On the Poisson's ratio, bulk modulus and formation energy of crystals of three elements

For 6 crystals of three elements, the Poisson's ratio, bulk modulus and formation energy were computed with UPET 0.3.1 using PET-OMat-S. The values are collected in the table below.

| crystal | structure | Poisson's ratio | bulk modulus (GPa) | formation energy (eV/atom) |
|---|---|---|---|---|
| In4NiPd | P4/mmm | 0.340 | 73.1 | -0.264 |
| Al2NiAg | P-6m2 | 0.319 | 96.3 | -0.257 |
| ThAl4Co | Cmcm | 0.243 | 99.6 | -0.493 |
| CaAg2Pt3 | Cmmm | 0.315 | 103.5 | -0.363 |
| AlGa2Co2 | P-3m1 | 0.284 | 132.4 | -0.322 |
| NiAuPd2 | P3m1 | 0.379 | 160.7 | 0.049 |

Crystals with a higher Poisson's ratio tend to have a higher formation energy as well. Counter to this trend, the Poisson's ratio of In4NiPd (0.340) is higher than that of Al2NiAg (0.319), and yet the formation energy of In4NiPd (-0.264 eV/atom) is lower than that of Al2NiAg (-0.257 eV/atom). No crystal in the table exceeds NiAuPd2 in formation energy (0.049 eV/atom), and none falls below ThAl4Co (-0.493 eV/atom). Splitting the table, one finds a mean formation energy of -0.157 eV/atom among the 3 crystals that contain nickel and of -0.393 eV/atom among the others.